For each of 9 crystals of space group P-6m2 that contain tungsten, the table gives the c-axis phonon-limited resistivity at 300 K and mean nearest-neighbour distance, computed with r2SCAN using the unnamed code.

\begin{tabular}{lrr}
\hline
crystal & c-axis phonon-limited resistivity at 300 K (μΩ cm) & mean nearest-neighbour distance (Å) \\
\hline
W2P3 & 132.45 & 2.33 \\
TiW2CN2 & 89.54 & 2.16 \\
Ir3Ru3W2 & 10.78 & 2.70 \\
V2W3N5 & 27.15 & 2.13 \\
TiW3N4 & 275.80 & 2.14 \\
V2W3C5 & 545.57 & 2.15 \\
Pt3Ru3W2 & 22.39 & 2.71 \\
AlWC2 & 9.55 & 2.02 \\
Ti2W3N5 & 73.14 & 2.15 \\
\hline
\end{tabular}

Of all the crystals here, V2W3C5 has the highest c-axis phonon-limited resistivity at 300 K, at 545.57 μΩ cm, and AlWC2 the lowest c-axis phonon-limited resistivity at 300 K, at 9.55 μΩ cm. The mean nearest-neighbour distance and the c-axis phonon-limited resistivity at 300 K show no clear relation to each other here. Although TiW3N4 and V2W3C5 barely differ in mean nearest-neighbour distance (2.14 Å and 2.15 Å), their c-axis phonon-limited resistivity at 300 K is clearly different (275.80 μΩ cm and 545.57 μΩ cm).